# Results for crystals of three elements: mean nearest-neighbour distance, formation energy and band gap

Below are the mean nearest-neighbour distance, formation energy and band gap of 17 crystals of three elements, all calculated with PBE+D4 using VASP.

| crystal | structure | mean nearest-neighbour distance (Å) | formation energy (eV/atom) | band gap (eV) |
|---|---|---|---|---|
| MgH2O2 | P-3m1 | 1.20 | -1.814 | 4.445 |
| KAgCl2 | P-3m1 | 2.88 | -1.201 | 2.639 |
| KAgI2 | P-3m1 | 3.17 | -0.996 | 2.274 |
| CaCdI4 | P2/m | 3.04 | -1.438 | 2.268 |
| AlBiS3 | P3m1 | 2.43 | -0.733 | 1.526 |
| Al2SeS | P3m1 | 2.38 | -0.781 | 1.195 |
| Zn3SeS2 | C222 | 2.39 | -0.670 | 1.148 |
| ZnCdSe2 | R3m | 2.50 | -0.589 | 0.683 |
| Ga3InSe4 | P3m1 | 2.51 | -0.507 | 0.603 |
| ZnHgS2 | P3m1 | 2.39 | -0.507 | 0.446 |
| GaInSe2 | R3m | 2.57 | -0.481 | 0.323 |
| Ag6Br3N | Fm-3m | 2.45 | 0.191 | 0.000 |
| Cu2SbI | P3m1 | 2.54 | 0.018 | 0.000 |
| Cu2SbBr | P3m1 | 2.46 | 0.015 | 0.000 |
| InAgAu2 | Pmm2 | 2.89 | -0.134 | 0.000 |
| InCu2Ag | P4/mmm | 2.73 | 0.044 | 0.000 |
| Li2ZnAl | F-43m | 2.66 | -0.205 | 0.000 |

There is no clear trend linking the mean nearest-neighbour distance to the band gap in these results.